In the table that follows, each of 7 crystals of space group Amm2 is listed with its minimum optical phonon frequency, maximum zone-centre phonon frequency without LO shift, volume per atom and formation energy, as calculated in MACE 0.3.16 with MACE-MPA-0.

| crystal | min. optical phonon at Γ (cm⁻¹) | max. phonon at Γ, no LO shift (cm⁻¹) | volume per atom (Å³) | formation energy (eV/atom) |
|---|---|---|---|---|
| TaNbN2 | 96 | 630.5 | 10.9 | −1.092 |
| ZrHf2TaO8 | −87 | 652.4 | 11.2 | −3.392 |
| W4Si7Ge | 109 | 397.6 | 13.7 | −0.303 |
| Zr2TiPb3O9 | −85 | 771.5 | 14.5 | −2.541 |
| HfTiNb2Si8 | 104 | 405.3 | 15.1 | −0.502 |
| Al4SbAs3 | 61 | 334.6 | 24.7 | −0.382 |
| NaLaHf2Se6 | −45 | 239.0 | 28.3 | −1.312 |

The formation energy ranges from −3.392 eV/atom for ZrHf2TaO8 up to −0.303 eV/atom for W4Si7Ge. As a rule, though not without exceptions, a higher minimum optical phonon frequency goes together with a higher formation energy in this table. A case that runs against it is TaNbN2, whose minimum optical phonon frequency of 96 cm⁻¹ exceeds the 61 cm⁻¹ of Al4SbAs3, while its formation energy of −1.092 eV/atom is lower than the value for Al4SbAs3, −0.382 eV/atom.

The table reports phonon frequencies, and the negative ones deserve a word of explanation. By convention they mark imaginary frequencies, which show that the structure would not remain stable in this form.